Below are calculated maximum atomic spin moment and gap between filled and empty levels for 11 aluminium-doped crystals. The method throughout is HSE06, and the code is VASP 6.6.1. The atomic positions and cell shapes used here were obtained earlier with r2SCAN.

```
crystal    crystal structure                      defect  max. spin moment of an atom (μB)  gap between filled and empty levels (eV)
Ge3Sn3N8                R-3m  Al-doped, cell of 28 atoms                             0.137                                      0.00
WSnO5                     C2  Al-doped, cell of 28 atoms                             0.745                                      2.04
CuCSN                    R3m  Al-doped, cell of 52 atoms                             0.461                                      1.69
SnS2                   I-42d  Al-doped, cell of 30 atoms                             0.124                                      0.14
CuPN2                  I-42d  Al-doped, cell of 32 atoms                             0.211                                      0.00
Sr3GeO5                P-43m  Al-doped, cell of 36 atoms                             0.203                                      0.00
CO2                   P3_121  Al-doped, cell of 54 atoms                             0.193                                      0.42
Si3Sn3N8                  C2  Al-doped, cell of 28 atoms                             0.147                                      0.00
SiCO4                   P2_1  Al-doped, cell of 24 atoms                             0.312                                      0.57
La2MgGeO6                R-3  Al-doped, cell of 40 atoms                             0.074                                      0.00
LiTaO3                   R3c  Al-doped, cell of 40 atoms                             0.531                                      1.62
```

- The mean gap between filled and empty levels is 0.00 eV among the 3 crystals that contain germanium and 0.81 eV among the rest.
- There is a rough trend in the table: a larger maximum atomic spin moment mostly comes with a larger gap between filled and empty levels.
- An exception to watch for is Al-doped CuPN2. Its maximum atomic spin moment of 0.211 μB is above the 0.124 μB of Al-doped SnS2, and still its gap between filled and empty levels (0.00 eV) is smaller than that of Al-doped SnS2 (0.14 eV).